Below are minimum direct gaps for 9 crystals that contain sulfur. These are calculated values, obtained with GLLB-SC in GPAW. All structures had first been relaxed using rev-vdW-DF2. Mean atomic mass comes from the chemical formula, not from the calculations.

\begin{tabular}{lrrr}
\hline
crystal & structure & minimum direct gap (eV) & mean atomic mass (u) \\
\hline
Pb4Se3S & Pmm2 & 0.943 & 137 \\
WTeS & Pm & 0.984 & 114 \\
PbSnS2 & C2/m & 0.170 & 98 \\
PdPtSe2S2 & P-1 & 1.273 & 87 \\
Sn2SeS & P2\_1/m & 1.301 & 87 \\
Mo2Se3S & P3m1 & 1.472 & 77 \\
Sn2SeS3 & P3m1 & 1.783 & 69 \\
Mg5CdS6 & Cmm2 & 1.829 & 36 \\
Ca2SO & P-4m2 & 4.861 & 32 \\
\hline
\end{tabular}

A higher mean atomic mass tends to go with a smaller minimum direct gap. This is a tendency, not a strict rule. An exception: Pb4Se3S has a higher mean atomic mass than PbSnS2 (137 u against 98 u), yet its minimum direct gap of 0.943 eV is larger than the 0.170 eV of PbSnS2.